### Distance to the site's neighbours and substitution energy of silver-doped crystals: calculated values

We consider 9 silver-doped crystals. For each of them, distance to the site's neighbours and substitution energy were calculated with PBEsol, using the unnamed code.

```
crystal    crystal structure                      defect  mean distance to neighbours (Å)  substitution energy (eV)
CuPd               CsCl type  Ag-doped, cell of 32 atoms                             2.59                      0.09
FeSb3                   Im-3  Ag-doped, cell of 32 atoms                             2.71                      0.20
Cu3PSe4               Pmn2_1  Ag-doped, cell of 32 atoms                             2.58                      0.21
CuSn               NiAs type  Ag-doped, cell of 32 atoms                             2.73                      0.26
Cd2SnSeS2               I4mm  Ag-doped, cell of 30 atoms                             2.75                      0.46
ZrZn2            cubic Laves  Ag-doped, cell of 24 atoms                             2.61                      0.51
Sr2Cu3O5                Cmmm  Ag-doped, cell of 40 atoms                             2.11                      1.03
MgZnTe2                  R3m  Ag-doped, cell of 32 atoms                             2.73                      1.30
ZnS                      R3m  Ag-doped, cell of 30 atoms                             2.44                      2.31
```

The highest substitution energy in the table belongs to Ag-doped ZnS, at 2.31 eV. The lowest belongs to Ag-doped CuPd, at 0.09 eV. Now we compare the distance to the site's neighbours with the substitution energy. In this table, no clear relation between them can be seen. For Ag-doped FeSb3 and Ag-doped MgZnTe2, the distance to the site's neighbours is almost the same, at 2.71 Å and 2.73 Å. The substitution energy is clearly different. It is 0.20 eV for Ag-doped FeSb3 and 1.30 eV for Ag-doped MgZnTe2.

All defects here carry no charge. The energies refer to exchange of atoms with the pure elements.